# Calculated transverse speed of sound, Poisson's ratio and mean nearest-neighbour distance of crystals of space group Cm

The following table gives calculated values for 9 crystals of space group Cm: the transverse speed of sound, Poisson's ratio and mean nearest-neighbour distance, obtained with PET-OMAD-S in UPET 0.3.1.

```
crystal,transverse speed of sound (km/s),Poisson's ratio,mean nearest-neighbour distance (Å)
WMo2N3,4.2,0.2575,2.1539
Al2Ga3InN6,4.1,0.2741,1.9286
WMoSi2Ge2,3.9,0.1962,2.6198
SiGe3Sn2,2.4,0.2785,2.4898
AlInSbP,2.3,0.3123,2.5216
MgZn4HgSe2S4,2.2,0.3376,2.3715
Mg4ZnHgSe2S4,2.1,0.3631,2.4393
Cd2TeSe,1.5,0.3613,2.6924
BiSb3Te4S2,1.5,0.2546,2.8375
```

Crystals with a larger mean nearest-neighbour distance tend to have a lower transverse speed of sound, though not without exception. Compare WMoSi2Ge2 with MgZn4HgSe2S4: the mean nearest-neighbour distance is larger for WMoSi2Ge2 (2.6198 Å) than for MgZn4HgSe2S4 (2.3715 Å), while the transverse speed of sound of WMoSi2Ge2 (3.9 km/s) is higher than that of MgZn4HgSe2S4 (2.2 km/s). This is an exception to the tendency. If we take only the 3 crystals that contain selenium, the mean transverse speed of sound is 1.9 km/s. The crystals outside this group give a mean of 3.1 km/s.